Table of minimum direct gaps for crystals of space group Pnnm

For 8 crystals of space group Pnnm we calculated minimum direct gaps with PBE, using GPAW, and collected the results in the table. These calculations start from structures that had already been relaxed with PBEsol. Unlike the other columns, the mean atomic mass comes from the formula and was not calculated.

| crystal | minimum direct gap (eV) | mean atomic mass (u) |
|---|---|---|
| RuS2 | 1.4 | 55.06 |
| RuP2 | 1.0 | 54.34 |
| SrCl2 | 5.4 | 52.84 |
| AlGaCu2O4 | 1.5 | 35.97 |
| InS | 1.6 | 73.44 |
| RuAs2 | 0.8 | 83.64 |
| OsSb2 | 0.8 | 144.58 |
| OsSe2 | 0.8 | 116.06 |

Crystals with a higher mean atomic mass mostly have a smaller minimum direct gap. Compare InS with RuP2. With 73.44 u, InS has a higher mean atomic mass than RuP2 (54.34 u), and still its minimum direct gap of 1.6 eV is larger than that of RuP2, which is 1.0 eV.